## Data set: Poisson's ratio and Young's modulus of crystals that contain tantalum

Each row of the table corresponds to one of 11 crystals that contain tantalum and gives its Poisson's ratio and Young's modulus. The values were calculated with SevenNet-l3i5 using SevenNet.

```
crystal            Poisson's ratio  Young's modulus (GPa)
TaAgRu2 (Heusler)           0.4224                    108
TaNb5Fe7 (R3m)              0.3492                    174
LaScTa2O8 (P2)              0.3450                    126
Lu2TaNbO8 (C2)              0.3143                    171
ZrTaSiC (R3m)               0.2986                    209
TaC (rock salt)             0.2928                    405
Ta2NbV2C5 (Immm)            0.2776                    400
Ta2Nb3C5 (C2/m)             0.2754                    415
Ba2TiTaO6 (Fm-3m)           0.2670                    201
TiTaV2C4 (P2/c)             0.2652                    405
KLiTa2O6 (Fm-3m)            0.2640                    271
```

Looking at the Young's modulus and the Poisson's ratio side by side, one tends to fall as the other rises: a higher Young's modulus mostly comes with a lower Poisson's ratio. Set against Ba2TiTaO6, TaC breaks the pattern: with 405 GPa its Young's modulus is higher than the 201 GPa of Ba2TiTaO6, but with 0.2928 its Poisson's ratio is higher than the 0.2670 of Ba2TiTaO6. A further exception is Ta2Nb3C5, which has a higher Young's modulus than KLiTa2O6 (415 GPa against 271 GPa), yet its Poisson's ratio, at 0.2754, is higher than that of KLiTa2O6, which is 0.2640. The 5 crystals that contain carbon have a mean Young's modulus of 367 GPa, compared with 175 GPa for the rest. The Young's modulus ranges from 108 GPa for TaAgRu2 up to 415 GPa for Ta2Nb3C5.